Calculations with MACE-MPA-0 in MACE 0.3.16 gave the surface energy and mean nearest-neighbour distance for 13 films with (001) faces that contain aluminium, which are tabulated below.

| crystal | crystal structure | film | surface energy (J/m²) | mean nearest-neighbour distance (Å) |
|---|---|---|---|---|
| Al2CoNi(001) | P2_1 | 13.7 Å | 2.5 | 2.384 |
| TaNb2Al9(001) | Immm | 17.2 Å | 2.0 | 2.672 |
| Al3Ni2Cu2(001) | C2/m | 17.6 Å | 1.8 | 2.453 |
| TiAl2(001) | I4_1/amd | 12.1 Å | 1.7 | 2.740 |
| LiAlO2(001) | P4_12_12 | 6.3 Å | 1.5 | 1.754 |
| Al2Ga2SiO8(001) | C2/m | 14.9 Å | 1.4 | 1.816 |
| Al3Fe2(001) | I4/mmm | 7.1 Å | 1.1 | 2.432 |
| AlAu2(001) | I4/mmm | 17.5 Å | 1.0 | 2.758 |
| Zn2Al5(001) | C2/m | 8.3 Å | 0.9 | 2.751 |
| TaAlO4(001) | C2/m | 18.5 Å | 0.8 | 1.881 |
| Sr2AlO4(001) | I4/mmm | 6.2 Å | 0.6 | 2.121 |
| Na3AlP2(001) | Ibam | 6.7 Å | 0.5 | 2.562 |
| LiAlSi(001) | P4/nmm | 13.2 Å | 0.4 | 2.612 |

The mean nearest-neighbour distance and the surface energy did not follow each other in any evident way. The calculations placed Al2CoNi(001) at the top of the range in surface energy, with 2.5 J/m², and LiAlSi(001) at the bottom, with 0.4 J/m².